Table of product of resistivity and mean free path and mean nearest-neighbour distance for crystals that contain palladium

For 14 crystals that contain palladium, the product of resistivity and mean free path and mean nearest-neighbour distance given here come from PBEsol calculations run in VASP 6.6.1.

| crystal | structure | resistivity × mean free path (×10⁻¹⁶ Ω m²) | mean nearest-neighbour distance (Å) |
|---|---|---|---|
| HfPdRuSi2 | I-4m2 | 12.7 | 2.454 |
| Pd3Si2 | P-3m1 | 8.1 | 2.472 |
| LuPd3 | Cu3Au type | 12.0 | 2.833 |
| TiPd2 | Immm | 12.6 | 2.668 |
| PdPt3 | Cmmm | 4.0 | 2.753 |
| ZnCu3Pd2 | P-3m1 | 8.3 | 2.539 |
| NiPd | P4/nmm | 6.5 | 2.495 |
| MgPd | CsCl type | 8.1 | 2.724 |
| MnPd | CsCl type | 8.0 | 2.660 |
| InAuPdSb | P3m1 | 13.3 | 2.745 |
| Co3Pd | Cu3Au type | 5.4 | 2.539 |
| MnFeCoPd | P4mm | 9.1 | 2.476 |
| Cu2Pd | P-3m1 | 7.9 | 2.536 |
| In2Ni3Pd | P-6m2 | 11.6 | 2.531 |

No clear link between mean nearest-neighbour distance and product of resistivity and mean free path appears among these crystals. The mean nearest-neighbour distance barely separates TiPd2 (2.668 Å) from MnPd (2.660 Å). The product of resistivity and mean free path does: 12.6 ×10⁻¹⁶ Ω m² against 8.0 ×10⁻¹⁶ Ω m². InAuPdSb has the largest product of resistivity and mean free path in the table (13.3 ×10⁻¹⁶ Ω m²), and PdPt3 has the smallest product of resistivity and mean free path (4.0 ×10⁻¹⁶ Ω m²).